Degree of spin polarisation near the Fermi level and maximum atomic spin moment of crystals that contain cobalt

Here we have 8 crystals that contain cobalt. For each one, the degree of spin polarisation near the Fermi level and maximum atomic spin moment were calculated with optB88-vdW in SIESTA. All structures had already been relaxed with PBEsol. The values here were calculated on those structures.

\begin{tabular}{lrrr}
\hline
crystal & structure & degree of spin polarisation (\%) & max. spin moment of an atom (μB) \\
\hline
NbCo & WC type & 6 & 0.528 \\
TaCo & WC type & 17 & 0.655 \\
Co2B & I4/mcm & 49 & 0.880 \\
CoNi2Cu2 & I4/mmm & 53 & 1.607 \\
FeCo4 & C2/m & 62 & 2.534 \\
CoNi5 & C2/m & 76 & 1.662 \\
CoPd & Pmmn & 77 & 1.793 \\
CoCu2 & fluorite & 79 & 1.414 \\
\hline
\end{tabular}

FeCo4 has the largest maximum atomic spin moment here, 2.534 μB. NbCo has the smallest, 0.528 μB. Now compare the degree of spin polarisation near the Fermi level with the maximum atomic spin moment. Crystals whose degree of spin polarisation near the Fermi level is higher mostly have a larger maximum atomic spin moment too. This is a tendency, not a strict rule. Not every pair follows this. For CoCu2, the degree of spin polarisation near the Fermi level is 79 %, above the 62 % of FeCo4. But the maximum atomic spin moment of CoCu2 is 1.414 μB, which is smaller than the 2.534 μB of FeCo4.